**Calculated mean nearest-neighbour distance and formation energy for crystals of space group C2**

Here we look at 18 crystals of space group C2. Their mean nearest-neighbour distance and formation energy were calculated with PBEsol, using GPAW, and are given in the table.

```
crystal,mean nearest-neighbour distance (Å),formation energy (eV/atom)
Ta2Nb2AsP3,2.5231,-0.96
Nb4AsP3,2.5253,-1.02
CsRbPdBr3Cl3,2.6567,-1.22
W2Mo4Si3,2.4078,0.37
In2CoAuSn6,2.6699,-0.12
CdAu3P6,2.2870,-0.07
InAu4Sn,2.8462,-0.12
Si6GeSn4C,2.3246,0.27
MgV2ZnF10,1.9223,-2.79
Te8O,2.6032,-0.09
Ga3In5Se8,2.6361,-0.41
TiTa2Si3Ge3,2.6036,-0.50
Si3GeSnC3,1.9890,0.27
Te8Se,2.8239,-0.01
TaNbP2,2.5133,-1.08
Pd3Pt5Mo4,2.7089,-0.31
Ti2TaAl2W3,2.5563,-0.12
ZrHf3Si6Ge2,2.6477,-0.61
```

The mean nearest-neighbour distance ranges from 1.9223 Å for MgV2ZnF10 up to 2.8462 Å for InAu4Sn. For these crystals, the formation energy does not follow the mean nearest-neighbour distance in any obvious way.